**Formation energy, density, basal-plane Drude plasma energy and volume per atom of crystals that contain titanium**

Shown below are 12 crystals that contain titanium with their formation energy, density, basal-plane Drude plasma energy and volume per atom. All values were calculated with r2SCAN using the unnamed code.

```
crystal   structure  formation energy (eV/atom)  density (g/cm³)  basal-plane Drude plasma energy (eV)  volume per atom (Å³)
TiTaW2         P4mm                      -0.001             15.0                                 6.863                16.521
TiTaNbN3       I4mm                      -1.364              9.8                                 9.536                10.313
Ti2TaMo3     P4/mmm                      -0.061              9.7                                 7.528                16.053
TiNbRu2      P4/mmm                      -0.553              9.5                                 5.051                15.042
TiCu2Mo       P-6m2                       0.266              8.1                                 5.534                13.948
TiMoN        I4_1md                      -0.913              7.3                                 3.537                11.967
TiIn2        I4/mmm                      -0.057              7.3                                 3.515                21.096
TiMoC         I-4m2                      -0.473              6.7                                 3.054                12.907
Ti2NbCN2     I4/mmm                      -1.483              6.2                                 7.374                10.139
Ti2AlAg        P3m1                      -0.096              5.7                                 3.191                16.787
YTiGe        P4/nmm                      -0.796              5.5                                 2.786                21.000
Ti2GaC         R-3m                      -0.857              5.4                                 4.592                13.590
```

Of the crystals in the table, TiTaNbN3 has the highest basal-plane Drude plasma energy at 9.536 eV, and YTiGe has the lowest, at 2.786 eV. As a rule, the crystals with the higher density are also those whose basal-plane Drude plasma energy is higher. The trend does not hold everywhere. Compared with Ti2GaC, TiMoC has a higher density (6.7 g/cm³ against 5.4 g/cm³), but its basal-plane Drude plasma energy is lower (3.054 eV against 4.592 eV). The same holds for TiNbRu2 and Ti2NbCN2: although TiNbRu2 has a higher density, 9.5 g/cm³ compared with 6.2 g/cm³, its basal-plane Drude plasma energy (5.051 eV) is lower than that of Ti2NbCN2 (7.374 eV). Grouping the table shows a mean basal-plane Drude plasma energy of 7.976 eV among the 3 crystals that contain tantalum and of 4.293 eV among the remainder.